Crystals that contain selenium and their elastic constant C11, minimum optical phonon frequency and Poisson's ratio

This table covers elastic constant C11, minimum optical phonon frequency and Poisson's ratio for 7 crystals that contain selenium. The numbers come from calculations. They were run in SevenNet 0.13.0 with SevenNet-0.

```
crystal,structure,C11 (GPa),min. optical phonon at Γ (cm⁻¹),Poisson's ratio
Cd5HgSe2S4,P3m1,67.0,19.6,0.3682
MgAlGaSe4,I-4,48.3,77.2,0.2764
ZrHfSnSe6,P3m1,82.5,20.9,0.3818
Mg2SnSe3,P-3m1,83.2,37.3,0.2944
Zn2TeSe,P3m1,66.0,44.0,0.3589
Nb2Se5,I4/mmm,85.1,-64.0,0.3648
Li3LaSeC,P3m1,118.2,88.2,0.2368
```

Among these crystals, Li3LaSeC has the highest minimum optical phonon frequency. Nb2Se5 has the lowest one. The Poisson's ratio tends to go against the minimum optical phonon frequency. Crystals whose minimum optical phonon frequency is higher mostly have a Poisson's ratio that is lower. ZrHfSnSe6 and Nb2Se5 break this trend. ZrHfSnSe6 has the higher minimum optical phonon frequency of the two, 20.9 cm⁻¹ against -64.0 cm⁻¹. Yet its Poisson's ratio is higher: 0.3818 against 0.3648. The table lists frequencies as negative numbers in some rows. By convention, a negative value marks an imaginary frequency. So the structure is not stable in this form.